I calculated the transverse speed of sound, elastic constant C12 and longitudinal speed of sound of 10 crystals of space group I4/mmm that contain carbon with MACE-MPA-0 in MACE, and the table below lists the results. Unlike the other columns, the mean atomic mass needs no calculation, since the formula fixes it.

| crystal | transverse speed of sound (km/s) | C12 (GPa) | longitudinal speed of sound (km/s) | mean atomic mass (u) |
|---|---|---|---|---|
| Ti2VC3 | 6.207 | 221.28 | 10.430 | 30.5 |
| Ti4TaC5 | 5.565 | 189.30 | 9.133 | 43.2 |
| TaV4C5 | 5.004 | 258.22 | 8.661 | 44.5 |
| Zr3CN2 | 4.886 | 168.02 | 8.251 | 52.3 |
| HfTi2C3 | 4.989 | 139.52 | 8.053 | 51.7 |
| Ta2NbC3 | 4.120 | 284.64 | 7.292 | 81.8 |
| Nb2MoCN2 | 3.198 | 307.43 | 6.912 | 53.6 |
| Hf4TaC5 | 4.115 | 180.42 | 6.797 | 95.5 |
| ZrHf2CN2 | 3.841 | 173.23 | 6.643 | 81.4 |
| Hf2CrCN2 | 3.308 | 164.66 | 6.020 | 74.8 |

In this set the transverse speed of sound is lowest for Nb2MoCN2 (3.198 km/s) and highest for Ti2VC3 (6.207 km/s). As a rule, a higher longitudinal speed of sound goes with a higher transverse speed of sound in this table. Nb2MoCN2 does not fit this: its longitudinal speed of sound is higher than that of ZrHf2CN2 (6.912 km/s against 6.643 km/s), yet its transverse speed of sound is lower (3.198 km/s against 3.841 km/s). The 3 crystals that contain titanium have a mean transverse speed of sound of 5.587 km/s, the others one of 4.067 km/s.